The following electron–phonon coupling constant and product of resistivity and mean free path of 8 crystals of three elements were calculated with the unnamed code at the r2SCAN level. Unlike the other columns, the mean atomic mass follows directly from the formula.

```json
[
  {"crystal": "Ti3CN2", "structure": "Immm", "mean atomic mass (u)": 30.6, "electron–phonon coupling λ": 0.53, "resistivity × mean free path (×10⁻¹⁶ Ω m²)": 8.528},
  {"crystal": "BaScO3", "structure": "cubic perovskite", "mean atomic mass (u)": 46.1, "electron–phonon coupling λ": 0.31, "resistivity × mean free path (×10⁻¹⁶ Ω m²)": 13.335},
  {"crystal": "YZrN2", "structure": "R-3m", "mean atomic mass (u)": 52.0, "electron–phonon coupling λ": 0.47, "resistivity × mean free path (×10⁻¹⁶ Ω m²)": 11.925},
  {"crystal": "ZrNbC2", "structure": "R-3m", "mean atomic mass (u)": 52.0, "electron–phonon coupling λ": 0.65, "resistivity × mean free path (×10⁻¹⁶ Ω m²)": 10.896},
  {"crystal": "TiTaC2", "structure": "R-3m", "mean atomic mass (u)": 63.2, "electron–phonon coupling λ": 0.54, "resistivity × mean free path (×10⁻¹⁶ Ω m²)": 9.522},
  {"crystal": "LaAlSi", "structure": "P-6m2", "mean atomic mass (u)": 64.7, "electron–phonon coupling λ": 0.20, "resistivity × mean free path (×10⁻¹⁶ Ω m²)": 43.622},
  {"crystal": "HfNbN", "structure": "P3m1", "mean atomic mass (u)": 95.1, "electron–phonon coupling λ": 0.24, "resistivity × mean free path (×10⁻¹⁶ Ω m²)": 29.897},
  {"crystal": "InCuAg", "structure": "half-Heusler", "mean atomic mass (u)": 95.4, "electron–phonon coupling λ": 0.39, "resistivity × mean free path (×10⁻¹⁶ Ω m²)": 7.985}
]
```

Where the electron–phonon coupling constant is larger, the product of resistivity and mean free path is mostly smaller. Compare ZrNbC2 with InCuAg: the electron–phonon coupling constant is 0.65 against 0.39, while the product of resistivity and mean free path is 10.896 ×10⁻¹⁶ Ω m² against 7.985 ×10⁻¹⁶ Ω m², so the product of resistivity and mean free path of ZrNbC2 is larger despite its larger electron–phonon coupling constant.